Mean nearest-neighbour distance and band gap across a set of crystals that contain oxygen

These 18 crystals that contain oxygen are listed with their mean nearest-neighbour distance and band gap, which we calculated with PBEsol in VASP. Unlike the other columns, the mean atomic mass is fixed by the formula rather than calculated. Band gaps from PBEsol are usually smaller than measured ones. Whether all of these crystals can be made is not something these calculations show. Some exist only on paper so far.

```
crystal     structure  mean nearest-neighbour distance (Å)  band gap (eV)  mean atomic mass (u)
Ti5NbO12         C2/m                               1.9453            0.0                    29
KMg2BO3F2         R32                               1.7625            4.4                    21
TiFeO4          I-4m2                               1.8847            0.0                    28
Ga4CdSnO8       F-43m                               2.0537            0.5                    46
ZnHgO2          P-4m2                               2.0453            0.0                    74
Li2MnCoO4       I-4m2                               1.9234            0.0                    24
Si2SnO6          C2/c                               1.6680            3.2                    30
KBi4IO6        P6/mmm                               2.3533            2.0                    91
LiHC2O2           P-1                               1.3249            3.1                    11
NbTlO4           Cmmm                               2.0147            1.4                    60
LiAg7O4          R-3m                               1.9790            0.5                    69
Na2CoNiO4        C2/m                               2.0127            0.0                    28
MgSc2ZrO6      P2_1/c                               2.0373            3.8                    30
HfWGe2O8         Cmm2                               1.9434            0.0                    53
TiAlO3       P6_3/mmc                               1.9455            0.0                    25
Hf3TiO8          P2/m                               2.0241            2.3                    59
Li3ZnCo2O6       C2/m                               1.9283            0.0                    25
AgAuO            Cmme                               2.0345            0.4                   107
```

On the whole, the crystals with a higher mean atomic mass are also the ones with a larger mean nearest-neighbour distance. The trend fails for Si2SnO6 and TiAlO3. Si2SnO6 leads in mean atomic mass, 30 u to 25 u, and yet its mean nearest-neighbour distance of 1.6680 Å is smaller than the 1.9455 Å of TiAlO3.